**Calculated minimum direct gaps for crystals that contain palladium**

The values in the table were obtained from PBE0@PBE calculations in GPAW and cover the minimum direct gaps of 7 crystals that contain palladium. All structures used here had first been relaxed with PBEsol. The mean atomic mass was taken from the chemical formula and was not calculated.

```
crystal    structure  mean atomic mass (u)  minimum direct gap (eV)
Li2PdO2         Immm                 30.46                     4.46
Mg2Pd3O8      P6_3mc                 38.14                     3.21
PdSeO4          C2/c                 41.56                     4.05
CdPdF6           R-3                 41.60                     4.76
NaPdPSe4      I4/mcm                 68.04                     2.79
Rb4PdPtC4      P-3m1                 69.14                     3.04
Rb2Pd3Se4       Fddd                 89.56                     2.65
```

Crystals with a higher mean atomic mass mostly had a smaller minimum direct gap. CdPdF6 did not follow this tendency. Its mean atomic mass was higher than that of Mg2Pd3O8 (41.60 u against 38.14 u), yet its minimum direct gap was larger, at 4.76 eV against 3.21 eV. The largest minimum direct gap in the table was found for CdPdF6 (4.76 eV), the smallest minimum direct gap for Rb2Pd3Se4 (2.65 eV).